Comparing sheets that contain selenium by energy above the bulk and density of states near the Fermi level

Here are 11 sheets that contain selenium, each with its energy above the bulk and density of states near the Fermi level as calculated using PBE+D3(BJ) in VASP.

| crystal | form | energy above the bulk (J/m²) | DOS within 0.2 eV of the Fermi level (states/eV per atom) |
|---|---|---|---|
| NiPtSe2 | single layer | 0.90 | 0.625 |
| Ni2TeSe | 4 layers | 0.80 | 0.740 |
| TaNbTe2Se2 | single layer | 0.62 | 0.847 |
| NbW2Se3S3 | single layer | 0.61 | 0.422 |
| TiVTe2Se2 | single layer | 0.60 | 0.522 |
| VInSe4 | 2 layers | 0.58 | 0.496 |
| TiPtTeSe3 | 2 layers | 0.52 | 0.243 |
| TaPtSeS3 | single layer | 0.51 | 0.646 |
| Hf2TaSeS5 | 2 layers | 0.48 | 0.296 |
| NbSbSe4 | single layer | 0.45 | 0.206 |
| HgSiSeC | 4 layers | 0.43 | 0.353 |

A higher density of states near the Fermi level tends to go with a higher energy above the bulk in this table. One pair that breaks the pattern is TaPtSeS3 and NbW2Se3S3. Although TaPtSeS3 has a higher density of states near the Fermi level (0.646 states/eV per atom, compared with 0.422 states/eV per atom for NbW2Se3S3), its energy above the bulk is lower (0.51 J/m², compared with 0.61 J/m²). The energy above the bulk spans the range from 0.43 J/m² for HgSiSeC to 0.90 J/m² for NiPtSe2.